## Calculated values for films with (11-20) faces that contain aluminium, mean nearest-neighbour distance, surface energy, work function and density of states near the Fermi level

For 9 films with (11-20) faces that contain aluminium we calculated the mean nearest-neighbour distance, surface energy, work function and density of states near the Fermi level with r2SCAN, using the unnamed plane-wave code. The results are collected in the table below.

| crystal | crystal structure | film | mean nearest-neighbour distance (Å) | surface energy (J/m²) | work function (eV) | DOS within 0.2 eV of the Fermi level (states/eV per atom) |
|---|---|---|---|---|---|---|
| Zr2AlC(11-20) | P6_3/mmc | 4.9 Å | 2.323 | 2.142 | 3.429 | 0.80 |
| Ti2AlN(11-20) | P6_3/mmc | 4.5 Å | 2.168 | 2.349 | 3.700 | 0.50 |
| Al3Ag(11-20) | P-6m2 | 10.1 Å | 2.737 | 0.986 | 4.170 | 0.40 |
| Al3Cu3Ag(11-20) | R3m | 6.9 Å | 2.551 | 1.170 | 4.214 | 0.35 |
| SrAlGe(11-20) | P-6m2 | 8.6 Å | 2.761 | 0.881 | 3.760 | 0.45 |
| Al3Ni2(11-20) | P-3m1 | 4.0 Å | 2.400 | 1.873 | 4.636 | 0.67 |
| ThLuAl6(11-20) | P-6m2 | 9.4 Å | 2.797 | 1.399 | 3.766 | 0.49 |
| MgAl(11-20) | R-3m | 9.2 Å | 2.861 | 0.736 | 3.551 | 0.37 |
| TiAl2W3C2(11-20) | P3m1 | 7.5 Å | 2.214 | 2.660 | 3.962 | 0.56 |

The highest density of states near the Fermi level in the table belongs to Zr2AlC(11-20), and the lowest density of states near the Fermi level belongs to Al3Cu3Ag(11-20). Sorting by surface energy and by density of states near the Fermi level gives broadly similar orders, since crystals with a higher surface energy tend to have a higher density of states near the Fermi level. A counterexample: Ti2AlN(11-20) (surface energy 2.349 J/m², density of states near the Fermi level 0.50 states/eV per atom) and Al3Ni2(11-20) (surface energy 1.873 J/m², density of states near the Fermi level 0.67 states/eV per atom). The surface energy of Ti2AlN(11-20) is higher, yet its density of states near the Fermi level is lower.